**Electron affinity and minimum direct gap of films with (100) faces**

The table below holds the electron affinity and minimum direct gap for 12 films with (100) faces. All values are computed with HSE06 in VASP 6.6.1. I took the crystal structures as relaxed with PBEsol and did not relax them again.

| crystal | crystal structure | film | electron affinity (eV) | minimum direct gap (eV) |
|---|---|---|---|---|
| PdSeS(100) | Pca2_1 | 11.5 Å | 4.58 | 0.98 |
| Sc2GeTe4(100) | I-4m2 | 8.7 Å | 3.82 | 1.15 |
| Te5Se(100) | C2 | 11.8 Å | 4.36 | 1.18 |
| In3Sb2As(100) | I-4m2 | 6.8 Å | 4.28 | 1.19 |
| Zn3Hg3Te2Se4(100) | – | 11 Å, Te at the surface | 4.05 | 1.25 |
| AlGa4As5(100) | I-4 | 18.0 Å | 3.40 | 1.65 |
| In2Te5(100) | I4/m | 12.0 Å | 4.20 | 1.77 |
| Cd3Te2Se(100) | I-4m2 | 4.5 Å | 3.25 | 2.62 |
| Sc2GeS4(100) | I-4m2 | 5.2 Å | 3.51 | 2.64 |
| RbAuS(100) | – | 10 Å, Au at the surface | 1.92 | 2.92 |
| LiGaO2(100) | Pna2_1 | 10.8 Å | 3.21 | 3.60 |
| ScInO3(100) | C2/m | 11.5 Å | 3.58 | 3.73 |

The minimum direct gap and the electron affinity tend to run against each other: where the minimum direct gap is larger, the electron affinity is mostly smaller. This does not hold for ScInO3(100) and Cd3Te2Se(100): ScInO3(100) has the larger minimum direct gap of the two, 3.73 eV against 2.62 eV, and still the larger electron affinity, 3.58 eV against 3.25 eV.